Films that contain selenium: calculated ionisation energy, electron affinity and minimum direct gap

The table below lists 11 films that contain selenium together with their ionisation energy, electron affinity and minimum direct gap, all of which were calculated with LDA in CP2K. Before these calculations, the crystal structures had been relaxed with a different method, namely PBEsol.

```
crystal             crystal structure                   film  ionisation energy (eV)  electron affinity (eV)  minimum direct gap (eV)
Pb3Te2Se(10-10)                 P-3m1                  7.8 Å                    4.91                   4.410                     0.58
Ga10Hg5Se6S4(010)                   –  9 Å, S at the surface                    5.18                   4.350                     0.83
Pb5Te2Se3(100)                   C2/m                 12.7 Å                    5.04                   4.186                     0.92
GaInSe2(100)                   Pmn2_1                  4.0 Å                    5.52                   4.657                     1.11
Sn2TeSe(11-20)                   R-3m                  4.3 Å                    5.04                   4.030                     1.11
Zn2Hg3Te4Se(11-20)                R3m                  6.6 Å                    5.25                   4.043                     1.21
Zn3CdHgSe5(100)                  Imm2                  6.2 Å                    5.42                   4.205                     1.21
Zn5Se2S3(100)                      C2                  8.6 Å                    5.68                   4.278                     1.41
ZnHg4Te4Se(11-20)                 R3m                  4.5 Å                    5.29                   3.742                     1.55
Zn3Cd2Se2S3(11-20)                R3m                  8.0 Å                    6.08                   4.161                     1.92
Zn4SeS3(010)                       Cm                  3.8 Å                    6.26                   3.172                     3.09
```

On the whole, the minimum direct gap and the ionisation energy rise together: where the minimum direct gap is larger, the ionisation energy is mostly higher too, with some exceptions. Zn2Hg3Te4Se(11-20) and GaInSe2(100) run against this tendency. Zn2Hg3Te4Se(11-20) has the larger minimum direct gap (1.21 eV against 1.11 eV), while its ionisation energy of 5.25 eV is lower than the 5.52 eV of GaInSe2(100). The minimum direct gap ranges from 0.58 eV for Pb3Te2Se(10-10) up to 3.09 eV for Zn4SeS3(010), so these two crystals mark the smallest and the largest minimum direct gap in the table.